### Calculated densities of states near the Fermi level for crystals that contain indium

Calculations with LDA in VASP give the densities of states near the Fermi level shown here. The set holds 9 crystals that contain indium. Each crystal structure was first relaxed with PBE, then used in these calculations. The calculations do not give the mean atomic mass. It follows directly from the formula.

| crystal | structure | DOS within 0.2 eV of the Fermi level (states/eV per atom) | mean atomic mass (u) |
|---|---|---|---|
| In3Pb2 | C2/m | 0.490 | 151.77 |
| InAg2 | P6_3/mmc | 0.262 | 110.19 |
| InNiCu | P3m1 | 0.500 | 79.02 |
| Ga2InAu2 | P6_3/mmc | 0.371 | 129.64 |
| NbV2In | Ama2 | 1.322 | 77.40 |
| GaInSbAs | P3m1 | 0.127 | 95.31 |
| In3Sn2 | C2/m | 0.484 | 116.38 |
| InCuAuSb | P3m1 | 0.337 | 124.27 |
| In3AuSn4 | C2/m | 0.474 | 127.03 |

No clear link between density of states near the Fermi level and mean atomic mass appears here. By density of states near the Fermi level, In3Pb2 and In3Sn2 are almost equal (0.490 states/eV per atom and 0.484 states/eV per atom). By mean atomic mass, they are not: 151.77 u against 116.38 u.